The maximum atomic spin moment and volume per atom in this table belong to 10 crystals that contain indium and result from calculations with PBE in VASP. Unlike the other columns, the mean atomic mass comes from the chemical formula, not from a calculation.

| crystal | mean atomic mass (u) | max. spin moment of an atom (μB) | volume per atom (Å³) |
|---|---|---|---|
| Gd3InN (Pm-3m) | 120 | 6.8 | 23.3 |
| TmLuIn2 (Heusler) | 143 | 1.2 | 26.3 |
| Li2DyIn (Heusler) | 73 | 4.6 | 21.2 |
| Sc6Cr2In (Immm) | 54 | 2.1 | 21.6 |
| Mn2Al3InCo2 (Fmmm) | 53 | 1.9 | 13.2 |
| Rb4In2Ni7 (R-3m) | 76 | 0.7 | 24.7 |
| Na3MnIn2 (Fd-3m) | 59 | 3.7 | 26.4 |
| CaVIn9 (P6_3/mmc) | 102 | 2.1 | 26.6 |
| In2Fe2Rh2Pb3 (Fmmm) | 130 | 2.5 | 20.6 |
| MnIn4Cu (I422) | 96 | 2.8 | 20.7 |

Gd3InN has the largest maximum atomic spin moment in the table, 6.8 μB, and Rb4In2Ni7 has the smallest, 0.7 μB. The maximum atomic spin moment goes up and down with no clear dependence on the volume per atom.